Table of maximum atomic spin moment and minimum optical phonon frequency for crystals of three elements

For 8 crystals of three elements, the maximum atomic spin moment and minimum optical phonon frequency were calculated with PBE using VASP, and the results are collected below.

| crystal | structure | max. spin moment of an atom (μB) | min. optical phonon at Γ (cm⁻¹) |
|---|---|---|---|
| VCo2Ge | Heusler | 1.06 | 217.5 |
| HfCoSi | half-Heusler | 0.46 | 190.0 |
| FeRu2Bi | Heusler | 3.15 | 155.8 |
| VGeO4 | Cmmm | 0.98 | 147.7 |
| MgMnO2 | R-3m | 4.44 | 146.7 |
| FeNiO2 | P4/mmm | 3.75 | 55.6 |
| TiNiF6 | Fm-3m | 1.73 | −43.2 |
| TiVO4 | P-42_1m | 0.96 | −62.6 |

The minimum optical phonon frequency does not follow the maximum atomic spin moment in any clear way here. Looking at the minimum optical phonon frequency, TiVO4 is at the low end of the table with −62.6 cm⁻¹ and VCo2Ge at the high end with 217.5 cm⁻¹. If a phonon frequency below is negative, read it as imaginary. That is a sign the structure, in this form, is not stable.